# Table of minimum direct gaps for crystals of four elements

For 15 crystals of four elements, we calculated the minimum direct gaps with RPBE+D3, using GPAW. The results are collected in the table. For the structure relaxation, PBE+D3(BJ) was used, which is not the method behind the values shown here. The column with the mean atomic mass was not calculated in the simulations but taken from the formula of each crystal.

```
crystal             mean atomic mass (u)  minimum direct gap (eV)
GaB5P2N4 (Amm2)                    20.15                    0.843
AlB5As3N3 (C2)                     28.98                    1.577
BiSbI3Cl3 (P3)                    102.22                    2.259
AlBAsN (P-6m2)                     31.68                    0.619
AlB5P3N3 (C2)                      18.00                    1.881
Bi2Sb2Te3Se3 (Cm)                 128.12                    0.176
SbAsI3Cl3 (P3)                     85.47                    2.523
Ga2In2TeSe3 (P3m1)                 91.70                    0.346
Ga4In4Se5S3 (P3m1)                 76.83                    0.691
InSbI3Cl3 (P3)                     90.45                    2.173
GaInSeS (P6_3mc)                   73.89                    0.684
AlB5Sb3N3 (C2)                     40.69                    0.898
GaBAsN (P-6m2)                     42.37                    0.667
GaSbI3Cl3 (P3)                     84.82                    1.958
InBAsN (P-6m2)                     53.64                    0.731
```

With 2.523 eV, the minimum direct gap of SbAsI3Cl3 is the largest in this table. The minimum direct gap of Bi2Sb2Te3Se3, 0.176 eV, is the smallest. No clear connection between the minimum direct gap and the mean atomic mass can be seen in this table.